Using VASP with PBE, the mean nearest-neighbour distance and band gap were calculated for 12 films with (11-20) faces, and the table below gives the values.

```
crystal             crystal structure    film  mean nearest-neighbour distance (Å)  band gap (eV)
AlGaPN(11-20)                    P3m1   8.9 Å                                 2.00          0.575
Y2SO2(11-20)                    P-3m1   7.6 Å                                 2.30          2.601
Al4AsP3(11-20)                    R3m   9.8 Å                                 2.37          0.937
AlGa2In2As5(11-20)                R3m   6.3 Å                                 2.53          0.449
Zr2Pt2SiGe(11-20)                 R3m   6.5 Å                                 2.57          0.000
MgZn4Te5(11-20)                   R3m   4.4 Å                                 2.61          2.419
In3SbAsP(11-20)                  P3m1   6.6 Å                                 2.65          0.554
InPdSn(11-20)                    P3m1   8.6 Å                                 2.69          0.000
CaGa2Sb2(11-20)                  R-3m   8.7 Å                                 2.71          0.216
Pd2BiSb(11-20)                  P-6m2  10.5 Å                                 2.73          0.000
Ag2BrCl(11-20)                   R-3m   6.1 Å                                 2.78          0.738
Pb2TeS(11-20)                    R-3m   8.9 Å                                 2.84          1.228
```

Within this set, the mean nearest-neighbour distance and the band gap do not follow each other in any clear way. Of all the entries, Pb2TeS(11-20) reaches the largest mean nearest-neighbour distance and AlGaPN(11-20) the smallest mean nearest-neighbour distance, at 2.84 Å and 2.00 Å respectively.